## Longitudinal speed of sound and bulk modulus for a set of crystals of space group I4mm

The table lists the longitudinal speed of sound and bulk modulus of 11 crystals of space group I4mm, calculated with SevenNet-0 in SevenNet.

| crystal | longitudinal speed of sound (km/s) | bulk modulus (GPa) |
|---|---|---|
| ZrHfTiN3 | 7.0 | 286 |
| Ti4V4Mn4FeCo3 | 6.3 | 230 |
| Ti4V4Mn4Fe3Co | 5.7 | 201 |
| TiTaMo | 4.7 | 192 |
| Ta2V2Si4As3P | 5.1 | 140 |
| Sr3ZrOsO7 | 5.7 | 131 |
| Th4SeS3O4 | 4.6 | 120 |
| HfPtBi | 3.0 | 93 |
| BaCo2AsP | 4.2 | 75 |
| La4SnPb3O4 | 3.1 | 51 |
| Y4BrCl3O4 | 3.7 | 28 |

Crystals with a higher longitudinal speed of sound tend to have a higher bulk modulus. Compared with TiTaMo, Sr3ZrOsO7 has a higher longitudinal speed of sound (5.7 km/s against 4.7 km/s), while its bulk modulus is lower (131 GPa against 192 GPa).

Y4BrCl3O4 and HfPtBi also depart from the trend. Y4BrCl3O4 has the higher longitudinal speed of sound (3.7 km/s against 3.0 km/s), but its bulk modulus is lower than that of HfPtBi (28 GPa against 93 GPa). Among the listed crystals, bulk modulus is highest for ZrHfTiN3 (286 GPa) and lowest for Y4BrCl3O4 (28 GPa). Crystals that contain titanium (4 in total) show a mean bulk modulus of 227 GPa, compared with 91 GPa for the others.